# A look at volume per atom, shear modulus and formation energy in crystals that contain indium

What follows are the calculated volume per atom, shear modulus and formation energy of 10 crystals that contain indium. The method was PBEsol, and the program was VASP 6.6.1.

```
crystal     structure  volume per atom (Å³)  shear modulus (GPa)  formation energy (eV/atom)
Ti3InGe         Pm-3m                  20.3                 41.5                       0.132
Mn3InC          Pm-3m                  11.5                120.5                      -0.047
AlIn3Sb2P2       Cmm2                  28.3                 26.4                      -0.129
GaIn4As4P         R3m                  26.5                 28.4                      -0.206
MgInNi2       Heusler                  14.2                 43.4                      -0.215
AlGaIn3P5         R3m                  23.3                 37.2                      -0.289
Al2InPN2         P3m1                  15.2                 50.0                      -0.476
RbInSe2          R-3m                  28.3                 19.2                      -0.828
GaIn2Cu3O6      P-3m1                  12.8                 40.2                      -1.218
Sc3InN          Pm-3m                  17.3                 89.0                      -1.240
```

At the top of the shear modulus scale sits Mn3InC, with 120.5 GPa. At the bottom sits RbInSe2, with 19.2 GPa. In most cases, the crystals with the higher shear modulus show the smaller volume per atom. Sc3InN and GaIn2Cu3O6 break the pattern. The shear modulus of Sc3InN, 89.0 GPa, is higher than the 40.2 GPa of GaIn2Cu3O6. Even so, its volume per atom is larger: 17.3 Å³ against 12.8 Å³.